## Minimum direct gap and mean nearest-neighbour distance for a set of films with (001) faces

Calculations with PBE in the unnamed code were carried out for 12 films with (001) faces. The table gives the resulting minimum direct gap and mean nearest-neighbour distance.

```
crystal        crystal structure                     film  minimum direct gap (eV)  mean nearest-neighbour distance (Å)
MgTe(001)              rock salt                   17.9 Å                    0.765                               2.9071
Pb3Se2S(001)                Immm                   13.0 Å                    0.982                               2.8676
PbS(001)               rock salt                   15.1 Å                    0.875                               2.8596
Sc3In2N5(001)                  –  11 Å, In at the surface                    0.395                               2.2482
Mg3Zn2O5(001)               Immm                   22.7 Å                    1.342                               2.1039
SnF2(001)               P4_12_12                   10.7 Å                    3.307                               2.1030
SrMoO4(001)               I4_1/a                    6.1 Å                    3.812                               1.9029
PbSeO3(001)               P2_1/m                   12.8 Å                    3.318                               1.8855
GeSnO4(001)               P2_1/c                   10.3 Å                    1.106                               1.8833
GeO2(001)                   C2/m                   19.2 Å                    1.674                               1.8193
SiGeO4(001)                 P2_1                   21.4 Å                    2.755                               1.6601
CO2(001)                P4_12_12                    4.2 Å                    5.313                               1.2966
```

The largest minimum direct gap in the table belongs to CO2(001), at 5.313 eV. The smallest belongs to Sc3In2N5(001), at 0.395 eV. There is a general tendency for the minimum direct gap to be smaller in crystals whose mean nearest-neighbour distance is larger.

Comparing SnF2(001) with GeSnO4(001) gives a counterexample. The mean nearest-neighbour distance is larger for SnF2(001) (2.1030 Å against 1.8833 Å), while the minimum direct gap is larger (3.307 eV against 1.106 eV). Taking the 7 crystals that contain oxygen as a group gives a mean minimum direct gap of 2.760 eV, compared with 1.265 eV for the rest of the table. Although the mean nearest-neighbour distance is almost identical for PbSeO3(001) and GeSnO4(001), at 1.8855 Å and 1.8833 Å, their minimum direct gap differs markedly: 3.318 eV against 1.106 eV.